Listed below are the ionisation energy, band gap and electron affinity of 8 sheets that contain bismuth. All values are calculated, with HSE06+D3(BJ) as the method and VASP as the program. Before the present calculations, PBE+D3(BJ) had been used to relax the crystal structures.

| crystal | form | ionisation energy (eV) | band gap (eV) | electron affinity (eV) |
|---|---|---|---|---|
| BiSb3Te6 | single layer | 5.264 | 1.119 | 4.15 |
| Bi3SbTe6 | single layer | 5.580 | 1.342 | 4.24 |
| Bi2Te3 | single layer | 5.742 | 1.514 | 4.23 |
| BiSbS3 | 2 layers | 6.066 | 1.068 | 5.00 |
| Bi2Se2S | parallel, Se over Se | 6.096 | 1.215 | 4.88 |
| Bi2S3 | single layer | 6.872 | 1.759 | 5.11 |
| BiI3 | 2 layers | 6.960 | 3.139 | 3.82 |
| BiSbBr6 | 2 layers | 7.248 | 3.150 | 4.10 |

Crystals with a larger band gap tend to have a higher ionisation energy as well, although the relation is not strict. This does not hold for Bi3SbTe6 and BiSbS3. The band gap is 1.342 eV for Bi3SbTe6 and 1.068 eV for BiSbS3, while the ionisation energy is 5.580 eV and 6.066 eV, so the ionisation energy of Bi3SbTe6 is lower. For the 3 entries that contain tellurium, the mean band gap amounts to 1.325 eV, as against 2.066 eV for the remainder. The largest band gap in the table belongs to BiSbBr6 (3.150 eV), the smallest to BiSbS3 (1.068 eV).